We calculated the distance to the site's neighbours and change in volume per atom of 20 point defects in crystals that contain tantalum with rev-vdW-DF2. The calculations were run in VASP 6.6.1. The results are in the table.

| crystal | crystal structure | defect | mean distance to neighbours (Å) | change in volume (%) |
|---|---|---|---|---|
| TaMo3S8 | P-6m2 | 4.17% N | 2.0252 | -0.5 |
| TaCrS4 | P-6m2 | Mn-doped, cell of 24 atoms | 2.3137 | 0.2 |
| Ta2CuS4 | P3m1 | Br-doped, cell of 28 atoms | 2.3161 | 0.9 |
| Ta3MoSe8 | Cm | 12.5% P | 2.4549 | -1.0 |
| TaNbTe2SeS | P3m1 | P-doped, cell of 36 atoms | 2.4562 | 0.3 |
| TaW3Se8 | P-6m2 | Fe-doped, cell of 36 atoms | 2.4589 | -0.5 |
| TaReMo2S8 | Pmm2 | Cl-doped, cell of 24 atoms | 2.4956 | 0.7 |
| TaWSe4 | P-6m2 | Mo-doped, cell of 24 atoms | 2.5593 | 0.0 |
| TaMo3Se4S4 | P3m1 | 25% As | 2.6077 | -1.3 |
| TaWTe3Se | P3m1 | V-doped, cell of 24 atoms | 2.6243 | -0.5 |
| HfTaSe4 | P-3m1 | As-doped, cell of 24 atoms | 2.6492 | -1.0 |
| TaMoTe2S2 | P-6m2 | Sb-doped, cell of 24 atoms | 2.6534 | 5.8 |
| TaMoS4 | P-6m2 | I-doped, cell of 24 atoms | 2.7597 | 1.6 |
| HfTaTe2S2 | P3m1 | 12.5% Br | 2.8371 | 0.4 |
| TiTaTe4 | P-3m1 | Zr-doped, cell of 24 atoms | 2.8520 | 1.5 |
| TaWTe4 | P-6m2 | 25% Sc | 2.8638 | 1.7 |
| TaMoTe2Se2 | P3m1 | 12.5% Bi, +1.2% biaxial strain in the (0001) plane | 2.8917 | -1.0 |
| TaMoTeSe3 | P3m1 | Sb-doped, cell of 24 atoms | 2.9534 | -1.3 |
| TaMoSeS3 | P3m1 | Bi-doped, cell of 24 atoms | 3.0484 | 2.5 |
| Ta2Se | P4/nmm | Zr-doped, cell of 24 atoms | 3.0559 | 0.7 |

There is no clear trend between distance to the site's neighbours and change in volume per atom in this set of crystals. A similar distance to the site's neighbours does not mean a similar change in volume per atom. As-doped HfTaSe4 and Sb-doped TaMoTe2S2 have 2.6492 Å and 2.6534 Å for distance to the site's neighbours. For change in volume per atom they have -1.0 % and 5.8 %. We split the table into two groups. The 11 crystals that contain selenium have a mean change in volume per atom of -0.3 %. The others average 1.4 %.